The Debye temperature and volume per atom given here for 11 crystals that contain oxygen came from MACE-MPA-0 calculations run in MACE 0.3.16.

```
crystal                    elastic Debye temperature (K)  volume per atom (Å³)
TiSi2GeO8 (C2)                                       411                16.705
Al2GaBiO6 (R3)                                       520                10.548
LuAlGa2O6 (R3)                                       506                10.422
Sr6Si2SO (C2/m)                                      226                29.520
K2NbVO6 (Fm-3m)                                      709                12.360
ZnSnO3 (Pca2_1)                                      465                11.536
Si2GeSnO8 (P1)                                       356                17.698
Sc2O3 (Pnma)                                         577                10.623
GdTiO3 (cubic perovskite)                            467                12.017
Al2SiO5 (Cmcm)                                       905                 9.483
SrGeO3 (cubic perovskite)                            651                11.447
```

At the two ends of the range of Debye temperature stood Al2SiO5 with 905 K and Sr6Si2SO with 226 K. In most pairs of crystals, the one with the higher Debye temperature had the smaller volume per atom. An example that did not follow was K2NbVO6 against LuAlGa2O6. The Debye temperature was 709 K for K2NbVO6 and 506 K for LuAlGa2O6, yet the volume per atom of K2NbVO6 (12.360 Å³) was larger than that of LuAlGa2O6 (10.422 Å³).